Calculated mean nearest-neighbour distance and formation energy of crystals that contain hafnium

The table gives mean nearest-neighbour distance and formation energy for 16 crystals that contain hafnium, calculated with r2SCAN in GPAW. The column of mean atomic mass needs no calculation, only the formula.

| crystal | mean atomic mass (u) | mean nearest-neighbour distance (Å) | formation energy (eV/atom) |
|---|---|---|---|
| HfNbIr6 (Fm-3m) | 178.09 | 2.7734 | -0.7679 |
| Hf2Ni (I4/mcm) | 138.56 | 2.6861 | -0.3243 |
| HfCo2 (cubic Laves) | 98.79 | 2.5469 | -0.1965 |
| HfTa5N6 (P-62m) | 97.27 | 2.1016 | -1.4038 |
| HfWSi2Ge2 (C2) | 93.96 | 2.5633 | -0.1873 |
| ZrHfSi2 (Pmn2_1) | 81.47 | 2.5924 | -0.9239 |
| Hf2TiSnPb4O12 (I4mm) | 77.22 | 2.0758 | -2.4011 |
| Hf3SnS8 (R-3m) | 75.89 | 2.5575 | -1.4608 |
| HfMoN2 (P-3m1) | 75.61 | 2.2279 | -0.9354 |
| Hf3SnO8 (P2) | 65.18 | 2.0362 | -3.2869 |
| Ba2ZrHfO6 (P4/mmm) | 64.04 | 2.2678 | -3.6156 |
| ZrHfV2Si4 (Pmm2) | 60.49 | 2.5374 | -0.4532 |
| Ba2HfTiO6 (P4/mmm) | 59.70 | 2.1833 | -3.4892 |
| ZrHfAl6 (Cmcm) | 53.95 | 2.8201 | -0.4906 |
| La4HfTi3O14 (R-3m) | 50.08 | 2.0750 | -3.6326 |
| HfTi2NbO8 (Pmmm) | 41.26 | 1.9926 | -3.2371 |

ZrHfAl6 has the largest mean nearest-neighbour distance in the table, at 2.8201 Å, and HfTi2NbO8 the smallest, at 1.9926 Å. Crystals with a higher formation energy mostly have a larger mean nearest-neighbour distance as well. HfCo2 goes against this. Its formation energy is higher than that of HfNbIr6 (-0.1965 eV/atom against -0.7679 eV/atom), yet its mean nearest-neighbour distance is smaller (2.5469 Å against 2.7734 Å). HfWSi2Ge2 is another exception. It has the higher formation energy (-0.1873 eV/atom against -0.4906 eV/atom for ZrHfAl6), yet its mean nearest-neighbour distance is smaller, at 2.5633 Å against 2.8201 Å.